The band gap, mean nearest-neighbour distance and density of 10 crystals of space group P2_1/c were calculated with PBEsol. The program was VASP. The results are in the table. The mean atomic mass is not a calculated result. It follows from the formula.

| crystal | band gap (eV) | mean nearest-neighbour distance (Å) | mean atomic mass (u) | density (g/cm³) |
|---|---|---|---|---|
| KAuCl4 | 1.38 | 2.435 | 62.98 | 3.75 |
| K2Cd2O3 | 0.62 | 2.309 | 50.14 | 4.59 |
| BaPSe3 | 2.04 | 2.417 | 81.04 | 4.84 |
| ZrNF | 2.11 | 2.137 | 41.41 | 5.51 |
| CdSb4 | 0.00 | 2.846 | 119.89 | 6.32 |
| ZrHfSe4 | 0.00 | 2.617 | 97.60 | 6.64 |
| WS2 | 0.00 | 2.352 | 82.65 | 8.18 |
| WMoO4 | 0.00 | 1.964 | 57.30 | 8.72 |
| IrAs2 | 0.87 | 2.441 | 114.02 | 10.84 |
| WO2 | 0.00 | 2.028 | 71.95 | 12.04 |

Of all the crystals, CdSb4 has the largest mean nearest-neighbour distance. It is 2.846 Å. At the other end stands WMoO4, with 1.964 Å. Sort the crystals by mean atomic mass. The mean nearest-neighbour distance then mostly grows as well. So a higher mean atomic mass tends to mean a larger mean nearest-neighbour distance.

The trend has exceptions. One is WS2. Its mean atomic mass is 82.65 u, above the 62.98 u of KAuCl4. But its mean nearest-neighbour distance, 2.352 Å, is smaller than the 2.435 Å of KAuCl4. Compare WMoO4 and ZrNF as well. The mean atomic mass is 57.30 u for WMoO4 and 41.41 u for ZrNF. The higher mean atomic mass thus belongs to WMoO4. Even so, the mean nearest-neighbour distance of WMoO4 (1.964 Å) is smaller than that of ZrNF (2.137 Å).

A band gap from PBEsol is usually smaller than the measured one.